**Crystals that contain caesium and their minimum direct gaps**

The table below lists the minimum direct gaps of 14 crystals that contain caesium, calculated with LDA in GPAW. The formula alone determines the mean atomic mass, so that column is not a result of the calculations.

```
crystal        structure  mean atomic mass (u)  minimum direct gap (eV)
Cs2SnPbI6         Pmc2_1                   135                    2.072
CsPt2Se3            R-3m                   127                    0.913
CsPb2Br5          I4/mcm                   118                    3.073
CsHgSbSe3         Cmc2_1                   115                    1.025
Cs2CdPbBr6          Pmm2                   106                    1.753
Cs2AgBiBr6         Fm-3m                   106                    2.162
Cs2S            P6_3/mmc                    99                    2.319
Cs2Hg2Sb2SeS5         Cm                    96                    1.320
Cs2Cd2Br3Cl3        R-3m                    84                    0.903
Cs2AgBiCl6         Fm-3m                    80                    2.573
Cs2TlBiF6          Fm-3m                    79                    2.288
Cs4WSeO6              P3                    74                    2.222
Cs2Zn3SeN2        P6/mmm                    71                    0.597
CsNa2P           Heusler                    52                    1.066
```

Compare the mean atomic mass and minimum direct gap columns: no clear pattern links them. Among these crystals, Cs2Zn3SeN2 has the smallest minimum direct gap (0.597 eV) and CsPb2Br5 the largest (3.073 eV).